We calculated the minimum direct gaps of 9 crystals that contain rubidium with HSE06@PBE, using GPAW, and collected the results in the table. All structures had first been relaxed with a separate method, LDA. The mean atomic mass column needs no calculation of the crystal. The formula fixes it.

```
crystal       structure  minimum direct gap (eV)  mean atomic mass (u)
Rb4Ca3CdCl12      Im-3m                     6.22                 50.00
Rb3TaO8           I-42m                     6.06                 47.11
Cs2RbTaO8         I-42m                     6.05                 55.02
RbLaO2             R-3m                     4.88                 64.09
RbNa5S6            Amm2                     2.84                 32.73
RbLiPb2Cl6       P4/mmm                     2.23                 71.95
RbKPb2O3           R-3m                     2.20                 83.85
Cs2RbTaSe8        I-42m                     1.94                 97.00
Rb5SeCl3          P-62m                     1.63                 68.07
```

Start with the extremes: the minimum direct gap is largest for Rb4Ca3CdCl12, at 6.22 eV, and smallest for Rb5SeCl3, at 1.63 eV. There is a clear tendency in the table. Crystals whose minimum direct gap is larger usually have a mean atomic mass that is lower. Not every pair follows this. For Rb4Ca3CdCl12 and RbNa5S6 the minimum direct gap is 6.22 eV and 2.84 eV, and the mean atomic mass is 50.00 u and 32.73 u, so Rb4Ca3CdCl12 has the larger minimum direct gap but the higher mean atomic mass. Take the 4 crystals that contain oxygen. Their mean minimum direct gap is 4.80 eV, against 2.97 eV for the others. Some of these crystals exist only on paper, and calculations like these do not show which of them can be made.